## Computed maximum atomic spin moment and gap between filled and empty levels across point defects in crystals that contain aluminium

Here are 10 point defects in crystals that contain aluminium with their maximum atomic spin moment and gap between filled and empty levels, all calculated with r2SCAN in the unnamed plane-wave code. The structures come from an earlier relaxation with PBEsol, not with the method used here.

```json
[
  {"crystal": "AlGaInP3", "crystal structure": "C2", "defect": "In vacancy (site 2 of 2), cell of 35 atoms", "max. spin moment of an atom (μB)": 0.2, "gap between filled and empty levels (eV)": 0.393},
  {"crystal": "RbKAlAgF6", "crystal structure": "F-43m", "defect": "F vacancy, cell of 39 atoms", "max. spin moment of an atom (μB)": 0.2, "gap between filled and empty levels (eV)": 0.843},
  {"crystal": "Al2AsP", "crystal structure": "Cm", "defect": "8.33% Sn", "max. spin moment of an atom (μB)": 0.1, "gap between filled and empty levels (eV)": 0.171},
  {"crystal": "Al2Cd3SnO8", "crystal structure": "Cm", "defect": "Al vacancy (site 2 of 2), cell of 27 atoms", "max. spin moment of an atom (μB)": 0.5, "gap between filled and empty levels (eV)": 0.000},
  {"crystal": "RbKAl2F8", "crystal structure": "Cmmm", "defect": "Ge-doped, cell of 24 atoms", "max. spin moment of an atom (μB)": 0.2, "gap between filled and empty levels (eV)": 0.776},
  {"crystal": "Y6AlInN8", "crystal structure": "C2/m", "defect": "6.25% C", "max. spin moment of an atom (μB)": 0.4, "gap between filled and empty levels (eV)": 0.440},
  {"crystal": "Al3GaO6", "crystal structure": "Cm", "defect": "Zn-doped, cell of 30 atoms", "max. spin moment of an atom (μB)": 0.1, "gap between filled and empty levels (eV)": 0.000},
  {"crystal": "Al2In3P5", "crystal structure": "Imm2", "defect": "Al vacancy, cell of 29 atoms", "max. spin moment of an atom (μB)": 0.2, "gap between filled and empty levels (eV)": 0.000},
  {"crystal": "TaVAl2O8", "crystal structure": "Cm", "defect": "O vacancy (site 7 of 8), cell of 35 atoms", "max. spin moment of an atom (μB)": 0.9, "gap between filled and empty levels (eV)": 0.303},
  {"crystal": "Al4Ga4As5P3", "crystal structure": "Pm", "defect": "Al vacancy (site 4 of 4), cell of 31 atoms", "max. spin moment of an atom (μB)": 0.2, "gap between filled and empty levels (eV)": 0.000}
]
```

Between the maximum atomic spin moment and the gap between filled and empty levels, this table shows no clear relation.